Listing of band gaps for crystals that contain cadmium

We calculate band gaps for 7 crystals that contain cadmium with r2SCAN+rVV10, using VASP, and list them below. A prior relaxation with r2SCAN supplies the structures used here. The calculations do not produce the mean atomic mass. The formula determines it.

| crystal | structure | mean atomic mass (u) | band gap (eV) |
|---|---|---|---|
| CdO2 | Pa-3 | 48.1 | 1.827 |
| Cd4HgSe5 | I-4m2 | 104.5 | 0.577 |
| GaCd | Pnma | 91.1 | 0.000 |
| Cd4Te3Se | Pmm2 | 113.9 | 0.931 |
| CdZnS2 | Ima2 | 60.5 | 1.849 |
| ZnCd2Hg3Te3Se3 | Cm | 126.0 | 0.000 |
| Zn3Cd2SeS4 | R3m | 62.8 | 1.685 |

Across the table, band gaps and mean atomic masses mostly move in opposite directions. Not every pair follows the rule. The band gap of Cd4Te3Se is larger than that of GaCd, 0.931 eV against 0.000 eV, yet its mean atomic mass, 113.9 u, is higher than that of GaCd, 91.1 u.